# Calculated surface energy and mean nearest-neighbour distance for films with (001) faces

This table holds surface energy and mean nearest-neighbour distance of 11 films with (001) faces. Each value is a PET-MAD-S 1.6 result from UPET 0.3.1.

| crystal | crystal structure | film | surface energy (J/m²) | mean nearest-neighbour distance (Å) |
|---|---|---|---|---|
| BaS(001) | rock salt | 9.6 Å | 0.39 | 3.158 |
| Zr2Ag(001) | I4/mmm | 17.9 Å | 2.54 | 2.994 |
| AuSn4(001) | Ccce | 10.0 Å | 0.44 | 2.778 |
| CaSi(001) | Cmcm | 15.6 Å | 0.90 | 2.741 |
| NbAl12(001) | Im-3 | 11.4 Å | 1.19 | 2.729 |
| YS(001) | rock salt | 11.1 Å | 0.60 | 2.698 |
| WSi2(001) | I4/mmm | 15.7 Å | 2.19 | 2.566 |
| ZrC(001) | rock salt | 7.1 Å | 1.84 | 2.294 |
| CaF2(001) | Pnma | 3.5 Å | 0.44 | 2.233 |
| Bi2O3(001) | Pccn | 8.4 Å | 1.00 | 2.088 |
| SnF2(001) | P2_12_12_1 | 8.2 Å | 0.09 | 2.072 |

Here the surface energy varies without a clear connection to the mean nearest-neighbour distance. Of all entries, Zr2Ag(001) shows the highest surface energy (2.54 J/m²) and SnF2(001) the lowest (0.09 J/m²).